Crystals that contain arsenic: effective electron mass, band gap and effective hole mass

The values in this table are effective electron mass, band gap and effective hole mass for 13 crystals that contain arsenic, calculated in CP2K at the PBE+D4 level. The atomic positions and cell shapes were taken from a prior PBEsol relaxation.

\begin{tabular}{lrrrr}
\hline
crystal & structure & electron mass (mₑ) & band gap (eV) & hole mass (mₑ) \\
\hline
Na3As2PBr2 & Fmm2 & 1.272 & 0.654 & 0.62 \\
Al4BAs5 & Imm2 & 0.321 & 0.838 & 0.21 \\
Al3InAs2P2 & Fmm2 & 0.320 & 1.295 & 0.25 \\
AlInAsP & I2\_12\_12\_1 & 0.103 & 1.259 & 0.30 \\
Al2Ga3As5 & R3m & 0.058 & 0.881 & 0.13 \\
Al5Ga2InSb2As6 & Pm & 0.071 & 0.603 & 0.29 \\
AlGa4InAs2P4 & Cm & 0.095 & 1.221 & 0.20 \\
Al2AsP & P-4m2 & 0.294 & 1.251 & 0.29 \\
Al4Ga4SbAs7 & Pm & 0.060 & 0.423 & 0.14 \\
AlGa4As5 & I-4 & 0.041 & 0.679 & 0.10 \\
BaAlAsO3F2 & P-62c & 1.702 & 2.361 & 5.33 \\
AlIn3As2P2 & Fmm2 & 0.055 & 0.648 & 0.13 \\
In3AsP2 & I-4m2 & 0.026 & 0.323 & 0.07 \\
\hline
\end{tabular}

Crystals with a larger effective hole mass tend to have a larger effective electron mass as well, though this is a tendency rather than a strict rule. An example that does not fit is AlInAsP against Al4BAs5: 0.30 mₑ against 0.21 mₑ in effective hole mass, but 0.103 mₑ against 0.321 mₑ in effective electron mass, so the effective electron mass of AlInAsP is smaller. At the top end of the effective hole mass column sits BaAlAsO3F2 with 5.33 mₑ. At the bottom end sits In3AsP2 with 0.07 mₑ.